Calculated effective hole mass and minimum direct gap for crystals of space group P-4m2

Below are the calculated effective hole mass and minimum direct gap of 6 crystals of space group P-4m2. The calculations used LDA as implemented in Elk 10.4.9. The crystal structures used here had been relaxed beforehand with PBEsol.

```
crystal	hole mass (mₑ)	minimum direct gap (eV)
TiSiC2	1.169	0.296
AlBAs2	0.215	0.601
NaHfCuN2	1.403	0.917
ScAlAs2	0.835	1.146
YNbO4	1.394	2.081
ZnBeS2	0.428	3.017
```

The minimum direct gap ranges from 0.296 eV for TiSiC2 to 3.017 eV for ZnBeS2. Within this set, there is no evident tendency linking minimum direct gap with effective hole mass.